The table below lists the band gaps of 7 crystals of space group Pnnm, as calculated with G0W0@PBE in VASP 6.6.1. Before the calculations, the structures were relaxed with PBEsol. Mean atomic masses are fixed by the chemical formula and therefore require no calculation.

| crystal | band gap (eV) | mean atomic mass (u) |
|---|---|---|
| OsAs2 | 1.02 | 113.4 |
| MgCl2 | 7.61 | 31.7 |
| OsSb2 | 0.76 | 144.6 |
| GaS | 2.94 | 50.9 |
| SrCl2 | 7.93 | 52.8 |
| CaI2 | 5.79 | 98.0 |
| CaCl2 | 8.65 | 37.0 |

At the upper end of the range of band gaps stands CaCl2 with 8.65 eV, and at the lower end OsSb2 with 0.76 eV. As a rule, those crystals whose mean atomic mass is higher have a band gap that is smaller. An exception is SrCl2 compared with MgCl2. Its mean atomic mass is higher: 52.8 u versus 31.7 u. Its band gap is larger: 7.93 eV versus 7.61 eV.